The table lists lattice parameter a, density and density of states near the Fermi level for 7 crystals of space group Pmmm, calculated with RPBE in SIESTA.

```
crystal   a (Å)  density (g/cm³)  DOS within 0.2 eV of the Fermi level (states/eV per atom)
Cd3SeC     3.88             6.26                                                      0.146
ZrMoO4F2   3.92             3.66                                                      0.245
HfMoO4F2   3.92             4.81                                                      0.259
Cd3TeC     3.82             6.47                                                      0.267
CoIrRuW    3.77            16.05                                                      0.579
TaCoIrRu   3.81            15.48                                                      0.895
TiTaPtRu   3.72            13.57                                                      1.028
```

As a rule, the entries with larger lattice parameters a show lower densities. CoIrRuW and TiTaPtRu go against this: CoIrRuW has the larger lattice parameter a (3.77 Å against 3.72 Å), yet its density is higher, 16.05 g/cm³ against 13.57 g/cm³. For the remaining entries the mean density is 5.30 g/cm³, against 15.03 g/cm³ for the 3 that contain ruthenium. CoIrRuW has the highest density in the table, 16.05 g/cm³, and ZrMoO4F2 the lowest, 3.66 g/cm³.